## Density, band gap and mean nearest-neighbour distance across crystals of space group R3m

The table below lists density, band gap and mean nearest-neighbour distance for 9 crystals of space group R3m, all calculated with r2SCAN-L in VASP.

| crystal | density (g/cm³) | band gap (eV) | mean nearest-neighbour distance (Å) |
|---|---|---|---|
| HfTaCN | 13.9 | 0.00 | 2.234 |
| ZrHf2N2 | 11.2 | 0.00 | 2.273 |
| B5As4N | 5.0 | 0.00 | 1.927 |
| Cu3AsSe3S | 5.3 | 0.00 | 2.331 |
| B5SbAs4 | 5.4 | 0.85 | 2.086 |
| BaAsH | 4.5 | 0.86 | 1.997 |
| CuCSN | 3.0 | 2.27 | 1.473 |
| AlGaB2N4 | 4.3 | 3.01 | 1.665 |
| MgTe | 3.8 | 3.02 | 2.785 |

If we group the 4 crystals that contain arsenic on their own, their band gap averages 0.43 eV. The others average 1.66 eV. Roughly speaking, band gap runs against density: a higher density mostly goes with a smaller band gap. B5SbAs4 and B5As4N don't fit this. The density of B5SbAs4 is higher (5.4 g/cm³ vs. 5.0 g/cm³), but its band gap of 0.85 eV is larger than the 0.00 eV of B5As4N.